The table lists the minimum optical phonon frequency, elastic constant C33 and volume per atom of 12 crystals of space group P3m1 that contain carbon, calculated with MACE-MPA-0 in MACE.

| crystal | min. optical phonon at Γ (cm⁻¹) | C33 (GPa) | volume per atom (Å³) |
|---|---|---|---|
| Si6GePb2C7 | 15.00 | 172 | 13.6 |
| Si4Ge2PbC3 | 16.49 | 77 | 15.6 |
| Ta4PtSnC4 | 28.71 | 174 | 15.7 |
| V3Ge2Sn2C3 | 30.68 | 145 | 16.5 |
| Ta4GeSnC4 | 35.99 | 186 | 15.6 |
| Ta3Nb4VC4 | 40.43 | 459 | 13.6 |
| In2CS | 50.54 | 76 | 21.0 |
| Ti2NiCN2 | 60.64 | 228 | 9.3 |
| HfTi3Al2C2 | 72.20 | 230 | 14.6 |
| TaCr4CN4 | 75.36 | 572 | 8.8 |
| Ti3V3Al2C4 | 77.12 | 334 | 11.8 |
| HfWCN | 88.08 | 489 | 11.2 |

TaCr4CN4 tops the table in elastic constant C33 with 572 GPa. In2CS sits at the bottom with 76 GPa. A higher elastic constant C33 usually goes with a smaller volume per atom in this set. The trend fails for Ta3Nb4VC4 against Ti2NiCN2: Ta3Nb4VC4 leads in elastic constant C33 (459 GPa against 228 GPa), but its volume per atom is larger (13.6 Å³ against 9.3 Å³). Si4Ge2PbC3 and In2CS agree closely in elastic constant C33 at 77 GPa and 76 GPa, but their volumes per atom of 15.6 Å³ and 21.0 Å³ are clearly apart. For the 3 crystals that contain nitrogen, the elastic constant C33 averages 430 GPa. The rest average 206 GPa.